**Table of distance to the site's neighbours and change in volume per atom for point defects in crystals that contain tellurium**

The table lists 8 point defects in crystals that contain tellurium together with their distance to the site's neighbours and change in volume per atom, calculated with PET-OMat-S in UPET 0.3.1.

\begin{tabular}{lrrrr}
\hline
crystal & crystal structure & defect & mean distance to neighbours (Å) & change in volume (\%) \\
\hline
Ag2HgGeTe3S & Cm & Cl-doped, cell of 32 atoms & 3.0906 & 3.121 \\
ZnTe & zinc blende & Al-doped, cell of 32 atoms & 2.6730 & 0.624 \\
Sn3Te2Se & P-3m1 & S-doped, cell of 24 atoms & 3.0335 & 0.550 \\
GeTe & R3m & Sb-doped, cell of 32 atoms & 2.7922 & -0.437 \\
NaLiSc2Te4 & P4/mmm & 12.5\% Br & 3.0302 & -0.760 \\
Cd3TeSeS & P3m1 & 16.7\% P & 2.5057 & -1.696 \\
MgZnCdTe3 & P3m1 & B-doped, cell of 24 atoms & 2.4043 & -2.368 \\
HgTe & zinc blende & B-doped, cell of 32 atoms & 2.3542 & -3.408 \\
\hline
\end{tabular}

Crystals with a larger change in volume per atom tend to have a larger distance to the site's neighbours as well. A counterexample is provided by Al-doped ZnTe and NaLiSc2Te4 with 12.5% Br. The change in volume per atom is 0.624 % for Al-doped ZnTe and −0.760 % for NaLiSc2Te4 with 12.5% Br, so that of Al-doped ZnTe is larger. The distance to the site's neighbours is 2.6730 Å for Al-doped ZnTe and 3.0302 Å for NaLiSc2Te4 with 12.5% Br, so that of Al-doped ZnTe is smaller. The change in volume per atom ranges from −3.408 % for B-doped HgTe to 3.121 % for Cl-doped Ag2HgGeTe3S.